# Point defects in crystals that contain oxygen: maximum gap near the Fermi level and maximum atomic spin moment

Listed here are 7 point defects in crystals that contain oxygen and their maximum gap near the Fermi level and maximum atomic spin moment, each value calculated by VASP 6.6.1 with PBE. Structures were relaxed beforehand with PBEsol.

| crystal | crystal structure | defect | max. gap near the Fermi level (eV) | max. spin moment of an atom (μB) |
|---|---|---|---|---|
| MnMoO4 | P2/c | Ga-doped, cell of 24 atoms | 0.27 | 4.08 |
| Mg3MnO4 | C2/m | O vacancy (next to 5 Mg and 1 Mn), cell of 31 atoms | 0.70 | 4.37 |
| YCuO2 | R-3m | Pb-doped, cell of 28 atoms | 1.63 | 0.34 |
| AlGa3O6 | Cm | Ga vacancy (site 3 of 3), cell of 29 atoms | 2.58 | 0.58 |
| HfO2 | rutile | 6.25% N | 2.81 | 0.50 |
| ZrHfSi2O8 | I-4m2 | B-doped, cell of 48 atoms | 4.49 | 0.17 |
| Al2O3 | C2/m | Al vacancy (6-fold site), cell of 29 atoms | 4.78 | 0.43 |

Crystals with a larger maximum atomic spin moment mostly have a smaller maximum gap near the Fermi level, with some exceptions. One exception: the maximum atomic spin moment of HfO2 with 6.25% N is larger than that of Pb-doped YCuO2, 0.50 μB against 0.34 μB, yet its maximum gap near the Fermi level, 2.81 eV, is larger than 1.63 eV. Maximum gap near the Fermi level spans from 0.27 eV for Ga-doped MnMoO4 to 4.78 eV for the Al vacancy in Al2O3.